## Calculated outward shift of the neighbours, defect formation energy and maximum shift of a host atom of silver vacancies

We calculated the outward shift of the neighbours, defect formation energy and maximum shift of a host atom of 12 silver vacancies. The method was PBE. The calculations ran in VASP.

\begin{tabular}{lrrrrr}
\hline
crystal & crystal structure & defect & mean outward shift of neighbours (Å) & defect formation energy (eV) & max. shift of a host atom (Å) \\
\hline
Al3Ag & Cu3Au type & Ag vacancy, cell of 31 atoms & 0.0 & 0.6 & 0.0 \\
AlAg & WC type & Ag vacancy, cell of 35 atoms & -0.1 & 0.3 & 0.1 \\
Al2CuAgO4 & P-6m2 & Ag vacancy, cell of 31 atoms & 0.0 & 0.7 & 0.1 \\
AlAgO2 & R-3m & Ag vacancy, cell of 27 atoms & 0.1 & 1.1 & 0.1 \\
NaAg2 & cubic Laves & Ag vacancy, cell of 23 atoms & 0.0 & 0.7 & 0.0 \\
Li2AlAgN2 & Pmn2\_1 & Ag vacancy, cell of 23 atoms & -0.2 & -0.8 & 2.0 \\
Mg2CuAgSb2 & R3m & Ag vacancy, cell of 23 atoms & -0.2 & 0.1 & 0.3 \\
CuAg7O4 & R-3m & Ag vacancy (site 2 of 3), cell of 23 atoms & 0.2 & 0.7 & 0.2 \\
In2CuAgSe4 & I-4 & Ag vacancy, cell of 31 atoms & -0.2 & 0.6 & 0.2 \\
Cu5Ag3O4 & P2/m & Ag vacancy (site 2 of 3), cell of 23 atoms & -0.2 & 0.5 & 0.2 \\
MgAg2 & C2/m & Ag vacancy (site 2 of 3), cell of 35 atoms & 0.0 & 0.9 & 0.1 \\
CuAgAs2S2 & Pmn2\_1 & Ag vacancy, cell of 23 atoms & -0.2 & 0.2 & 0.2 \\
\hline
\end{tabular}

Crystals with a higher defect formation energy mostly have a larger outward shift of the neighbours as well. An exception is the Ag vacancy in In2CuAgSe4. Its defect formation energy of 0.6 eV is higher than the 0.3 eV of the Ag vacancy in AlAg. Its outward shift of the neighbours of -0.2 Å is smaller than the -0.1 Å of the Ag vacancy in AlAg. Averaged over the 4 crystals that contain oxygen, the defect formation energy is 0.8 eV. Averaged over the others, it is 0.3 eV.